### Defect formation energy and maximum shift of a host atom across point defects in crystals that contain lutetium, calculated values

Below are the defect formation energy and maximum shift of a host atom for 8 point defects in crystals that contain lutetium. All values come from PET-OMat-S calculations that I ran in UPET.

\begin{tabular}{lrrrr}
\hline
crystal & crystal structure & defect & defect formation energy (eV) & max. shift of a host atom (Å) \\
\hline
SrLu2O4 & Cmcm & Kr interstitial, cell of 29 atoms & 6.6 & 1.9 \\
LuTe2 & P4/nmm & Lu interstitial, cell of 25 atoms & 4.9 & 0.7 \\
Lu2TaNbO8 & P2 & Lu vacancy (site 2 of 2), cell of 23 atoms & 14.3 & 0.3 \\
LuYTa2O8 & C2 & Lu interstitial, cell of 25 atoms & 3.2 & 0.3 \\
LuAu & CsCl type & Lu vacancy, cell of 31 atoms & 0.3 & 0.2 \\
LuNiSb & half-Heusler & Sb vacancy, cell of 23 atoms & 4.5 & 0.1 \\
LuCu5 & I-4m2 & Lu vacancy, −2\% biaxial strain in the (001) plane, cell of 23 atoms & 2.0 & 0.1 \\
LuH2 & fluorite & H vacancy, cell of 23 atoms & 0.2 & 0.0 \\
\hline
\end{tabular}

No crystal in the table exceeds the Lu vacancy in Lu2TaNbO8 in defect formation energy (14.3 eV), and none falls below the H vacancy in LuH2 (0.2 eV). Sorting the table by defect formation energy puts most crystals in a similar order by maximum shift of a host atom, so a higher defect formation energy usually means a larger maximum shift of a host atom. One exception is the Lu vacancy in Lu2TaNbO8: its defect formation energy is higher than that of the Lu interstitial in LuTe2 (14.3 eV against 4.9 eV), yet its maximum shift of a host atom is smaller (0.3 Å against 0.7 Å). Averaged over the 3 crystals that contain oxygen, the defect formation energy is 8.0 eV, against 2.4 eV for the rest.

The defect energies apply to neutral defects and to atoms exchanged with the pure elements.